## Computed band gap and ionisation energy for sheets that contain bismuth

Runs in VASP with LDA gave the band gap and ionisation energy of the 6 sheets that contain bismuth listed in the table. Structures used here came from an earlier relaxation with PBE+D3(BJ).

```json
[
  {"crystal": "BiSbN2F2", "form": "single layer", "band gap (eV)": 1.7, "ionisation energy (eV)": 6.8},
  {"crystal": "BiSbS2I2", "form": "2 layers", "band gap (eV)": 1.5, "ionisation energy (eV)": 6.4},
  {"crystal": "Bi2TeSe2", "form": "turned 180°, Se over Se", "band gap (eV)": 0.8, "ionisation energy (eV)": 5.9},
  {"crystal": "Bi4TeSe5", "form": "2 layers", "band gap (eV)": 0.4, "ionisation energy (eV)": 5.7},
  {"crystal": "BiSbTe3", "form": "2 layers", "band gap (eV)": 0.4, "ionisation energy (eV)": 5.1},
  {"crystal": "Bi2Te2S", "form": "3 layers", "band gap (eV)": 0.4, "ionisation energy (eV)": 5.3}
]
```

Crystals with a higher ionisation energy mostly had a larger band gap as well. The mean band gap was 1.2 eV among the 3 crystals that contain antimony and 0.5 eV among the rest.